# Minimum direct gap and formation energy for crystals that contain magnesium

The table below lists the minimum direct gap and formation energy of 18 crystals that contain magnesium, calculated with SCAN in VASP. No calculation is needed for the mean atomic mass, which is determined by the formula.

| crystal | structure | minimum direct gap (eV) | mean atomic mass (u) | formation energy (eV/atom) |
|---|---|---|---|---|
| MgTiAl2O6 | P4/mmm | 1.1 | 22.21 | −2.702 |
| MgSe | wurtzite | 3.4 | 51.64 | −1.449 |
| MgHfO3 | P4mm | 3.0 | 50.16 | −3.196 |
| MgZnTe2 | P-4m2 | 2.0 | 86.22 | −0.713 |
| Mg4TiSiO8 | F-43m | 5.2 | 21.51 | −3.178 |
| BaMgC4 | Cmmm | 2.6 | 34.95 | 0.214 |
| MgTiO3 | cubic perovskite | 2.9 | 24.03 | −2.822 |
| MgSnO3 | cubic perovskite | 2.8 | 38.20 | −1.684 |
| LaYMgO4 | I4mm | 3.3 | 45.16 | −3.520 |
| MgSe | zinc blende | 3.3 | 51.64 | −1.442 |
| Mg4SiSnO8 | F-43m | 3.9 | 26.57 | −2.796 |
| Mg2TeSe | R3m | 2.3 | 63.80 | −1.189 |
| Mg3As2 | Pn-3m | 1.4 | 44.55 | −0.573 |
| MgS | zinc blende | 4.2 | 28.18 | −1.670 |
| Mg2PCl | P3m1 | 2.4 | 28.76 | −1.259 |
| MgGeN2 | R3m | 0.5 | 31.24 | −0.529 |
| LaLuMgO4 | I4mm | 3.4 | 57.45 | −3.440 |
| CsMgF3 | cubic perovskite | 8.0 | 42.84 | −3.494 |

Where the minimum direct gap is larger, the formation energy is in most cases lower. Compared with MgHfO3, MgS has the larger minimum direct gap (4.2 eV against 3.0 eV), but its formation energy, −1.670 eV/atom, is higher than the −3.196 eV/atom of MgHfO3. BaMgC4 and MgTiAl2O6 also depart from the tendency. The minimum direct gap of BaMgC4 is larger (2.6 eV versus 1.1 eV), but its formation energy of 0.214 eV/atom is higher than the −2.702 eV/atom of MgTiAl2O6. At 8.0 eV, the minimum direct gap of CsMgF3 is the largest in the table, while MgGeN2 has the smallest, 0.5 eV.